Listed here are 15 crystals that contain tin together with their elastic constant C11 and mean nearest-neighbour distance, as calculated in CP2K 2026.2 at the PBE level.

```
crystal	C11 (GPa)	mean nearest-neighbour distance (Å)
Si4SnC5 (R3m)	413	1.91
Si3Sn (P-4m2)	139	2.46
Si2Ge3Sn (P3m1)	121	2.47
Si3Ge4Sn (P-43m)	113	2.47
SiSn (wurtzite)	111	2.63
Si3Ge3Sn4 (R3m)	94	2.57
Sn2SeS (R-3m)	89	2.97
SnPbSeS (R3m)	81	2.97
Sn2TeSe (R-3m)	80	3.10
GeSn (zinc blende)	72	2.70
SiSn (P-3m1)	69	2.58
MnAg2Sn (Heusler)	66	2.92
SiSn2Pb (R3m)	66	2.73
CdSnTeS (R3m)	65	2.89
GeSnPb2 (R3m)	48	2.84
```

The mean nearest-neighbour distance and the elastic constant C11 tend to move in opposite directions across the table. Sn2TeSe does not follow this pattern: its elastic constant C11 is higher than that of GeSnPb2 (80 GPa against 48 GPa), yet its mean nearest-neighbour distance is larger (3.10 Å against 2.84 Å). In terms of elastic constant C11, Si4SnC5 comes top with 413 GPa and GeSnPb2 bottom with 48 GPa.